### Calculated mean nearest-neighbour distance, density and formation energy for crystals of two elements

Below are the mean nearest-neighbour distance, density and formation energy of 8 crystals of two elements. They were calculated with UPET, using PET-OMAD-S. Unlike the other columns, the mean atomic mass was obtained from the formula alone.

| crystal | structure | mean nearest-neighbour distance (Å) | mean atomic mass (u) | density (g/cm³) | formation energy (eV/atom) |
|---|---|---|---|---|---|
| PdSi | I4/mcm | 2.413 | 67.25 | 5.81 | -0.423 |
| CaAl2 | I4/mmm | 2.925 | 31.35 | 2.39 | -0.117 |
| Ti2Ge | Fd-3m | 2.514 | 56.12 | 5.33 | -0.048 |
| AgSe | rock salt | 2.693 | 93.42 | 7.94 | -0.016 |
| SiGe | Cc | 2.378 | 50.36 | 3.94 | 0.010 |
| ZrHf5 | P-6m2 | 2.914 | 163.95 | 12.63 | 0.010 |
| MgZn | R-3m | 2.851 | 44.84 | 4.19 | 0.012 |
| Ge9Sn | Imm2 | 2.473 | 77.24 | 5.37 | 0.018 |

In these results, mean atomic mass and formation energy did not appear to be related in any clear way. At 0.018 eV/atom, Ge9Sn showed the highest formation energy of the table. PdSi showed the lowest formation energy, at -0.423 eV/atom.